### Computed maximum gap near the Fermi level and distance to the site's neighbours for point defects in crystals that contain oxygen

We computed the maximum gap near the Fermi level and distance to the site's neighbours of 9 point defects in crystals that contain oxygen at the PBEsol level in GPAW, and the table gathers the values.

```
crystal  crystal structure                      defect  max. gap near the Fermi level (eV)  mean distance to neighbours (Å)
Bi2S2O                   –              12.5% P, sheet                                 0.6                             2.57
LaCO                  C2/m   Y-doped, cell of 24 atoms                                 2.8                             2.29
AlAgO2            P6_3/mmc  Pb-doped, cell of 32 atoms                                 0.5                             2.16
AlInO3                 R3m                      25% Ge                                 2.0                             2.00
WO3                 P4/nmm                      25% Ti                                 1.3                             1.91
SiGeO4                Pmmm  Al-doped, cell of 36 atoms                                 3.1                             1.87
TiSiO4               F-43m                    12.5% Ta                                 4.0                             1.84
GeO2              P4_2/mnm  Si-doped, cell of 24 atoms                                 1.8                             1.82
W3MoO12               P4mm                     8.33% N                                 0.3                             1.73
```

The maximum gap near the Fermi level is largest for TiSiO4 with 12.5% Ta (4.0 eV) and smallest for W3MoO12 with 8.33% N (0.3 eV). We find no clear relation between the maximum gap near the Fermi level and the distance to the site's neighbours in this table.